**Computed change in volume per atom and distance to the site's neighbours of point defects in crystals that contain gold**

This data set lists the change in volume per atom and distance to the site's neighbours of 13 point defects in crystals that contain gold, all calculated with PET-MAD-S 1.6 in UPET 0.3.1.

```
crystal     crystal structure                                                                defect  change in volume (%)  mean distance to neighbours (Å)
ThAl2Au2               P4/nmm                                            Cu-doped, cell of 30 atoms                  −0.8                             2.48
Rb4Au7Sn2                R-3m                                            Ba-doped, cell of 26 atoms                  −0.7                             3.85
Au                        bcc                                            Hf-doped, cell of 32 atoms                   0.1                             2.84
NaAu2             cubic Laves                                                              6.25% Pt                  −0.8                             2.73
MgAu2Sn2Pb                R3m                                                              12.5% Ge                  −1.2                             2.67
CsAu                CsCl type                                            Cu-doped, cell of 32 atoms                   0.0                             3.71
LuInAu2               Heusler                                                                25% Al                  −1.8                             2.83
CuAu                   P4/mmm                                                              6.25% Ag                  −0.1                             2.75
Cu5Au2Pd               P4/mmm                                                                25% Hg                   1.4                             2.70
AuPd                     R-3m  Cd-doped, +0.8% biaxial strain in the (0001) plane, cell of 32 atoms                  −0.1                             2.83
Au2Pb             cubic Laves                                            Al-doped, cell of 24 atoms                  −1.7                             3.31
AgAu                  WC type                                                              5.56% Cd                   0.3                             2.93
CuAuSn2                 P-6m2                                            Bi-doped, cell of 32 atoms                   0.8                             2.93
```

In this table, the distance to the site's neighbours and the change in volume per atom show no clear relation to each other. Of all crystals in the table, Ba-doped Rb4Au7Sn2 has the largest distance to the site's neighbours (3.85 Å) and Cu-doped ThAl2Au2 the smallest (2.48 Å). Although MgAu2Sn2Pb with 12.5% Ge and Cu5Au2Pd with 25% Hg are almost equal in distance to the site's neighbours (2.67 Å against 2.70 Å), the change in volume per atom of MgAu2Sn2Pb with 12.5% Ge is −1.2 % and that of Cu5Au2Pd with 25% Hg is 1.4 %.